Maximum gap near the Fermi level and distance to the site's neighbours of point defects in crystals that contain tantalum

We calculated the maximum gap near the Fermi level and distance to the site's neighbours of 7 point defects in crystals that contain tantalum with HSE06, using the unnamed plane-wave code. The results are listed below.

| crystal | crystal structure | defect | max. gap near the Fermi level (eV) | mean distance to neighbours (Å) |
|---|---|---|---|---|
| Ta2O5 | C2/c | 12.5% Ir | 1.548 | 1.948 |
| TaBiO4 | P-1 | Zr-doped, cell of 24 atoms | 2.864 | 2.101 |
| Ta2VO6 | P4_2/mnm | F-doped, cell of 36 atoms | 0.921 | 2.195 |
| Li7TaO6 | R3 | S-doped, cell of 56 atoms | 5.118 | 2.295 |
| Ca2Ta2O7 | Fd-3m | S-doped, cell of 44 atoms | 3.217 | 2.340 |
| LiTaO3 | R3c | Cu-doped, cell of 70 atoms | 3.281 | 2.402 |
| Ba3SrTa2O9 | P6_3/m | S-doped, cell of 30 atoms | 4.293 | 2.664 |

There is a tendency for the maximum gap near the Fermi level to be larger when the distance to the site's neighbours is larger. Cu-doped LiTaO3 and S-doped Li7TaO6 run counter to this tendency. The distance to the site's neighbours of Cu-doped LiTaO3 (2.402 Å) exceeds that of S-doped Li7TaO6 (2.295 Å), whereas the maximum gap near the Fermi level of Cu-doped LiTaO3 (3.281 eV) is smaller than that of S-doped Li7TaO6 (5.118 eV).